**Calculated values for films with (10-10) faces: minimum direct gap, electron affinity and ionisation energy**

The table that follows gives calculated values of minimum direct gap, electron affinity and ionisation energy for 8 films with (10-10) faces. All calculations were run in GPAW with HSE06@PBE. Before these calculations, all structures were relaxed with PBE.

| crystal | crystal structure | film | minimum direct gap (eV) | electron affinity (eV) | ionisation energy (eV) |
|---|---|---|---|---|---|
| AlN(10-10) | wurtzite | 13.5 Å | 4.0 | 2.6 | 6.564 |
| ZnS(10-10) | wurtzite | 6.7 Å | 3.5 | 3.4 | 6.855 |
| Mg3Te2Se(10-10) | – | 12 Å, Se at the surface | 3.2 | 3.2 | 6.320 |
| GaN(10-10) | – | 11 Å, Ga at the surface | 2.7 | 3.9 | 6.510 |
| AlGa5N6(10-10) | P31m | 4.8 Å | 2.5 | 3.9 | 6.404 |
| Al5GaAs6(10-10) | P31m | 6.1 Å | 2.0 | 4.3 | 5.832 |
| Pb6SeS5(10-10) | P-3m1 | 7.4 Å | 1.6 | 4.0 | 5.551 |
| HfSiC2(10-10) | P6_3mc | 8.8 Å | 1.5 | 3.6 | 4.870 |

Where the minimum direct gap is larger, the electron affinity is usually smaller. A comparison of Al5GaAs6(10-10) with HfSiC2(10-10) runs the other way. With 2.0 eV against 1.5 eV, the minimum direct gap of Al5GaAs6(10-10) is larger, while its electron affinity, 4.3 eV against 3.6 eV, is larger.